# Table of longitudinal speed of sound, bulk modulus, elastic constant C11 and elastic constant C33 for crystals that contain nickel

Below are 11 crystals that contain nickel with their longitudinal speed of sound, bulk modulus, elastic constant C11 and elastic constant C33. All values were calculated with PET-OMat-S using UPET.

```
crystal               longitudinal speed of sound (km/s)  bulk modulus (GPa)  C11 (GPa)  C33 (GPa)
CoNiPt2 (I-4m2)                                      4.3               186.0      244.1      276.2
NiPtRh2 (P3m1)                                       4.9               226.7      374.9      354.9
FeCo2Ni (R-3m)                                       5.0               142.5      274.3      266.7
FeNi2Ir (P-3m1)                                      5.2               213.8      355.0      355.0
Co6NiIr (P-6m2)                                      5.3               176.8      312.6      343.7
Ni2Pd (I4/mmm)                                       5.3               187.0      289.0      223.5
Ni3Pd (P4/mmm)                                       5.5               191.5      303.2      229.7
CoNi2PtSi8 (P4mm)                                    5.8               146.9      215.8      196.0
Al2Ni5Pd (I4/mmm)                                    5.9               178.7      311.0      237.3
Ti2Al2Ni2CuRu (P4mm)                                 6.0               155.7      218.7      197.0
FeNi2TeO6 (R3)                                       6.4               151.1      261.1      232.5
```

On the whole, a higher elastic constant C33 goes along with a lower longitudinal speed of sound in this table. FeNi2Ir and CoNiPt2 go against the trend. With 355.0 GPa against 276.2 GPa, FeNi2Ir has the higher elastic constant C33, yet its longitudinal speed of sound of 5.2 km/s is higher than the 4.3 km/s of CoNiPt2. FeNi2TeO6 comes out on top for longitudinal speed of sound with 6.4 km/s, while CoNiPt2 sits at the bottom with 4.3 km/s.